### Calculated values of elastic constant C12, elastic constant C13 and shear modulus for a set of crystals of four elements

We ran MACE-MPA-0 calculations in MACE 0.3.16 for 12 crystals of four elements, and the table shows the resulting elastic constant C12, elastic constant C13 and shear modulus.

| crystal | structure | C12 (GPa) | C13 (GPa) | shear modulus (GPa) |
|---|---|---|---|---|
| HfCr5CN5 | P3m1 | 137.88 | 202 | 121 |
| CaZn2SbAs | P3m1 | 32.76 | 30 | 21 |
| ZnCdHgTe3 | P3m1 | 27.29 | 22 | 14 |
| InCuSi2O6 | R3 | 140.45 | 83 | 68 |
| Mn2GaCo4Sn | R-3m | 107.07 | 78 | 80 |
| Ti4AlCdC2 | P-6m2 | 94.35 | 62 | 71 |
| Al6GaAs6P | R3m | 60.51 | 51 | 36 |
| AlNi2AuSb2 | R3m | 75.07 | 80 | 31 |
| ZrHf5C2N4 | P-3m1 | 166.14 | 175 | 158 |
| ZnCr6GeC2 | P4/mmm | 101.51 | 102 | 71 |
| Mn2Pt3Ir3B2 | P4mm | 124.39 | 131 | 50 |
| Cr2FeSnC | P4/mmm | 32.02 | 91 | 84 |

If you sort by shear modulus, ZrHf5C2N4 comes out on top with 158 GPa, while ZnCdHgTe3 sits at the bottom with 14 GPa. There is a general trend in the table for the shear modulus to be higher where the elastic constant C13 is higher. One exception is Mn2Pt3Ir3B2. Its elastic constant C13 is higher than that of Mn2GaCo4Sn (131 GPa against 78 GPa), yet its shear modulus is lower (50 GPa against 80 GPa). The mean shear modulus is 101 GPa for the 5 crystals that contain carbon and 43 GPa for all the others.